This entry collects 19 chlorine-doped crystals that contain sulfur. For each one I list the distance to the site's neighbours and change in volume per atom, calculated in VASP at the r2SCAN level.

| crystal | crystal structure | defect | mean distance to neighbours (Å) | change in volume (%) |
|---|---|---|---|---|
| PbSbS2Br | C2/m | Cl-doped, cell of 30 atoms | 3.01 | 3.158 |
| SrCa4S5 | R-3m | Cl-doped, cell of 30 atoms | 2.98 | -0.248 |
| Cd3Hg3Te4S2 | Pm | Cl-doped, cell of 24 atoms | 2.98 | 0.102 |
| ScBiSO2 | P-6m2 | Cl-doped, cell of 30 atoms | 2.96 | 0.896 |
| Cd2HgTeS2 | P3m1 | Cl-doped, cell of 24 atoms | 2.96 | 3.270 |
| Cd4Hg2Se5S | P3m1 | Cl-doped, cell of 36 atoms | 2.91 | 1.296 |
| HgS | zinc blende | Cl-doped, cell of 32 atoms | 2.91 | 1.927 |
| Mg4HgS5 | R3m | Cl-doped, cell of 30 atoms | 2.80 | 1.858 |
| ZnCd4Se2S3 | R3m | Cl-doped, cell of 30 atoms | 2.79 | 2.182 |
| Cd3SeS2 | P3m1 | Cl-doped, cell of 24 atoms | 2.79 | 2.429 |
| Mg2ZnCdS4 | R3m | Cl-doped, cell of 32 atoms | 2.77 | 1.110 |
| CuAgS | Pnma | Cl-doped, cell of 24 atoms | 2.75 | 2.524 |
| Mg6TeSe3S2 | P3m1 | Cl-doped, cell of 48 atoms | 2.66 | 0.279 |
| HfTiS4 | Pc | Cl-doped, cell of 24 atoms | 2.59 | 0.404 |
| Zn2SeS | R3m | Cl-doped, cell of 32 atoms | 2.57 | 2.322 |
| Al4SeC2S | I-4 | Cl-doped, cell of 64 atoms | 2.57 | -0.259 |
| ZnS | wurtzite | Cl-doped, cell of 36 atoms | 2.53 | 2.072 |
| PtS | P4_2/mmc | Cl-doped, cell of 32 atoms | 2.42 | 0.889 |
| BeCd3SeS3 | R3m | Cl-doped, cell of 32 atoms | 2.22 | 0.727 |

I checked whether the distance to the site's neighbours tracks the change in volume per atom, and in this set it does not in any clear way. The change in volume per atom runs from -0.259 % for Cl-doped Al4SeC2S up to 3.270 % for Cl-doped Cd2HgTeS2.